Computed lattice parameter a and density of states near the Fermi level for crystals of the CsCl type

Calculated lattice parameter a and density of states near the Fermi level for 10 crystals of the CsCl type follow. Method: LDA, program: GPAW 26.7.0. The mass column is derived from the formula alone.

| crystal | mean atomic mass (u) | a (Å) | DOS within 0.2 eV of the Fermi level (states/eV per atom) |
|---|---|---|---|
| ZnAg | 87 | 3.0732 | 0.2 |
| MgAg | 66 | 3.2348 | 0.3 |
| AlPt | 111 | 3.0404 | 0.3 |
| ScAl | 36 | 3.3072 | 0.4 |
| GaNi | 64 | 2.8473 | 0.4 |
| ZnPt | 130 | 3.0024 | 0.5 |
| LuAu | 186 | 3.4434 | 0.5 |
| ReW | 185 | 3.0971 | 0.9 |
| ZrRh | 97 | 3.2287 | 0.9 |
| PtRu | 148 | 3.0506 | 1.3 |

At the top of the lattice parameter a range is LuAu with 3.4434 Å. At the bottom is GaNi with 2.8473 Å. Lattice parameter a and mean atomic mass show no clear relation in this table. With lattice parameter a of 3.0732 Å and 3.0506 Å, ZnAg and PtRu are near twins in that respect. In mean atomic mass they differ: 87 u and 148 u.